# Crystals of space group P4/m that contain oxygen: formation energy and band gap

The formation energy and band gap given here for 14 crystals of space group P4/m that contain oxygen are computed values. They come from PBEsol calculations carried out with GPAW. The mean atomic mass in the table comes from the formula alone. No calculation was needed for it.

```
crystal,mean atomic mass (u),formation energy (eV/atom),band gap (eV)
Sr4ZrHf3O12,58,-3.402,3.95
Sr4Zr3HfO12,50,-3.389,3.76
Sr2HfSnO6,57,-2.869,3.57
Sr4ZrHf2TiO12,52,-3.350,2.79
Sr2TiSnO6,44,-2.764,2.65
Sr2HfTiO6,50,-3.297,2.45
Sr2ZrTiO6,41,-3.284,2.37
HfSnPb2O6,81,-2.014,2.26
Na2TaNbO6,42,-2.622,1.92
HfGe2SnO6,54,-1.760,1.57
Sr2ZrPbO6,57,-2.573,1.54
HfCd2SnO6,62,-1.895,1.01
Sr2NbSnO6,48,-2.583,0.00
ZrNbPb2O6,69,-2.276,0.00
```

Compare Na2TaNbO6 and Sr2NbSnO6. Their formation energies are -2.622 eV/atom and -2.583 eV/atom, nearly equal. Their band gaps are 1.92 eV and 0.00 eV, clearly different. The band gap generally decreases with increasing formation energy. This holds for most, though not necessarily all, of the crystals.

An example against the trend is HfGe2SnO6. Its formation energy of -1.760 eV/atom exceeds the -2.583 eV/atom of Sr2NbSnO6. Its band gap of 1.57 eV is nonetheless larger than that of Sr2NbSnO6, which is 0.00 eV. The 3 crystals that contain niobium have a mean band gap of 0.64 eV. For the others, the mean is 2.54 eV.